Runs in GPAW with PBEsol gave the formation energy and mean nearest-neighbour distance of the 12 crystals that contain tellurium listed in the table. Mean atomic mass was not a result of the runs. It was worked out from each formula.

| crystal | formation energy (eV/atom) | mean atomic mass (u) | mean nearest-neighbour distance (Å) |
|---|---|---|---|
| ZnCdTeSe (R3m) | −0.4941 | 96.09 | 2.533 |
| NbPt2Te2Se4 (C2/m) | −0.3265 | 117.13 | 2.580 |
| Cu2HgSiTe3Se (Cm) | −0.0663 | 102.19 | 2.481 |
| BeSnTeC (I2_12_12_1) | 0.4778 | 66.83 | 2.140 |
| Hg4Te3S (Pmm2) | −0.1665 | 152.15 | 2.691 |
| ZnCdTe2 (I-42d) | −0.3887 | 108.25 | 2.670 |
| Sn5PbTeSe2S3 (Cm) | −0.4274 | 98.54 | 2.889 |
| AlCuTe2 (P3m1) | −0.2185 | 86.43 | 2.549 |
| Ga2Ag2Te2SeS (P3m1) | −0.1620 | 90.18 | 2.714 |
| MoTeO6 (P4mm) | −1.3910 | 39.94 | 1.843 |
| ZnCu2GeTe4 (I-42m) | −0.1479 | 96.94 | 2.556 |
| Ga2TeS (Pmn2_1) | −0.3717 | 74.78 | 2.416 |

- A larger mean nearest-neighbour distance tended to go with a higher mean atomic mass in this table.
- Ga2Ag2Te2SeS and Cu2HgSiTe3Se were one exception. Although Ga2Ag2Te2SeS had the larger mean nearest-neighbour distance (2.714 Å, against 2.481 Å for Cu2HgSiTe3Se), its mean atomic mass of 90.18 u was lower than the 102.19 u of Cu2HgSiTe3Se.
- The mean nearest-neighbour distance of Hg4Te3S (2.691 Å) was close to that of Ga2Ag2Te2SeS (2.714 Å). Their mean atomic mass still differed clearly, at 152.15 u against 90.18 u.